# Density and band gap computed for crystals that contain cadmium

Values of density and band gap for 13 crystals that contain cadmium follow. They were calculated with RPBE in SIESTA.

```
crystal            structure  density (g/cm³)  band gap (eV)
La2CdGe                 Amm2              6.2            0.0
La2CdPb                 Amm2              7.2            0.0
Zn5Cd2Ni5              P-3m1              7.9            0.0
Ba3Cd2Sb4               C2/m              5.6            0.0
Zn2CdHgSe4              P3m1              5.5            0.2
Cd6HgTe7                 R3m              5.5            0.4
CdPb2Se3               P-3m1              7.2            0.8
CdPb2S3                P-3m1              6.6            1.0
MgCdTe2                 P3m1              4.5            1.4
Mg2CdO3                   Cm              4.0            1.5
MgCdSe2                 P3m1              4.2            1.5
CsCdCl3     cubic perovskite              3.7            1.8
MgCdS2                  P3m1              3.3            2.1
```

A higher density tends to go with a smaller band gap, with some exceptions. The trend does not hold for CdPb2Se3 and Ba3Cd2Sb4. CdPb2Se3 has the higher density, 7.2 g/cm³ against 5.6 g/cm³, but its band gap is larger, 0.8 eV against 0.0 eV. Along MgCdS2 2.1 eV, MgCdSe2 1.5 eV, MgCdTe2 1.4 eV, where one element descends its group, the band gap falls steadily.

With RPBE, calculated band gaps tend to be smaller than measured values.